Below are the electron affinity, ionisation energy and band gap of 19 films with (110) faces, all computed with revTPSS using VASP 6.6.1. All crystal structures had been relaxed with another method, PBE, before these runs.

| crystal | crystal structure | film | electron affinity (eV) | ionisation energy (eV) | band gap (eV) |
|---|---|---|---|---|---|
| HfC(110) | zinc blende | 10.7 Å | 2.9 | 3.142 | 0.3 |
| YScInN3(110) | I4mm | 9.5 Å | 2.9 | 3.681 | 0.8 |
| YSc2In2N5(110) | I4mm | 7.0 Å | 3.4 | 3.814 | 0.4 |
| YSc2InN4(110) | – | 10 Å, In at the surface | 3.7 | 4.098 | 0.4 |
| TiPtSi(110) | half-Heusler | 10.4 Å | 4.0 | 4.161 | 0.2 |
| YSc2AlN4(110) | – | 10 Å, Al at the surface | 4.2 | 4.606 | 0.4 |
| YSc2GaN4(110) | – | 10 Å, Ga at the surface | 4.4 | 4.714 | 0.3 |
| PbSe(110) | rock salt | 4.4 Å | 3.1 | 4.831 | 1.7 |
| SiGe(110) | zinc blende | 4.0 Å, H-capped | 2.9 | 5.104 | 2.2 |
| InP(110) | zinc blende | 10.5 Å | 4.1 | 5.178 | 1.1 |
| InN(110) | zinc blende | 7.1 Å | 4.6 | 5.249 | 0.6 |
| AlAs(110) | zinc blende | 22.3 Å | 4.4 | 5.415 | 1.0 |
| MgSnP2(110) | I-42d | 8.4 Å | 4.3 | 5.492 | 1.2 |
| LiInTe2(110) | I-42d | 13.8 Å | 3.9 | 5.694 | 1.8 |
| LiNO2(110) | Imm2 | 13.9 Å | 4.0 | 6.323 | 2.3 |
| MgCO3(110) | Pnma | 7.0 Å | 2.4 | 6.502 | 4.1 |
| BaSrCl2F2(110) | Imma | 6.5 Å | 1.2 | 6.581 | 5.4 |
| BN(110) | zinc blende | 9.0 Å | 4.3 | 6.648 | 2.3 |
| SiGeO4(110) | C222_1 | 15.2 Å | 4.2 | 8.311 | 4.2 |

The electron affinity ranges from 1.2 eV for BaSrCl2F2(110) to 4.6 eV for InN(110). The band gap says little about the electron affinity in this set of crystals.